I ran PBE calculations in SIESTA for 8 crystals that contain germanium and collected their net spin moment per atom and density of states near the Fermi level in the table below. I did not relax the structures in this step. They had been relaxed with PBEsol beforehand. Mean atomic mass is fixed by the formula, so it is not a result of these calculations.

| crystal | structure | net moment per atom (μB) | DOS within 0.2 eV of the Fermi level (states/eV per atom) | mean atomic mass (u) |
|---|---|---|---|---|
| CrFeIr4Ge2 | R-3m | 0.9 | 0.8 | 127.7 |
| CoIr5Si2Ge | Pm | 0.2 | 0.8 | 127.6 |
| ZnCo2Ge | Heusler | 0.0 | 0.7 | 64.0 |
| Mn2CoCuGe2 | P-6m2 | 0.9 | 0.7 | 62.9 |
| Mn2CoNiGe2 | P-6m2 | 1.0 | 0.7 | 62.1 |
| CaMn2Ge2 | I4/mmm | 0.9 | 0.5 | 59.0 |
| MnAlGe | P4/nmm | 0.6 | 0.5 | 51.5 |
| MgFeGe | P-62m | 0.7 | 0.7 | 50.9 |

There is no consistent pattern linking mean atomic mass to net spin moment per atom among these entries.